Calculated ionisation energy and band gap of films that contain oxygen

This table gives calculated values of the ionisation energy and band gap for 9 films that contain oxygen, with every calculation done in SIESTA at the WC level. The geometries were not relaxed as part of these calculations, but had been relaxed beforehand with r2SCAN.

```
crystal         crystal structure    film  ionisation energy (eV)  band gap (eV)
Mg4ZnO5(100)                 C2/m  17.2 Å                    4.08            0.3
LaYO3(10-10)                  R32   6.9 Å                    4.30            3.2
Ba2YNbO6(110)               Fm-3m   5.9 Å                    4.81            2.8
MgTi2O5(001)                 Cmcm  15.0 Å                    5.92            2.2
SiO2(001)                    C2/c  13.7 Å                    6.76            2.0
LiTaO3(11-20)                 R3c   7.8 Å                    6.89            3.1
ScTaO4(010)                  P2/c   5.7 Å                    7.01            4.0
ZrGeO4(001)                I4_1/a   5.3 Å                    7.20            3.6
Al3GaO6(11-20)                R-3   9.8 Å                    7.78            3.4
```

Of all the crystals in the table, Al3GaO6(11-20) has the highest ionisation energy at 7.78 eV, while Mg4ZnO5(100) has the lowest ionisation energy at 4.08 eV. There is a tendency in the table for a higher ionisation energy to go together with a larger band gap, even if not every crystal fits it. When SiO2(001) and LaYO3(10-10) are compared, the tendency is reversed: SiO2(001) has the higher ionisation energy, 6.76 eV against 4.30 eV, yet its band gap is smaller, 2.0 eV against 3.2 eV.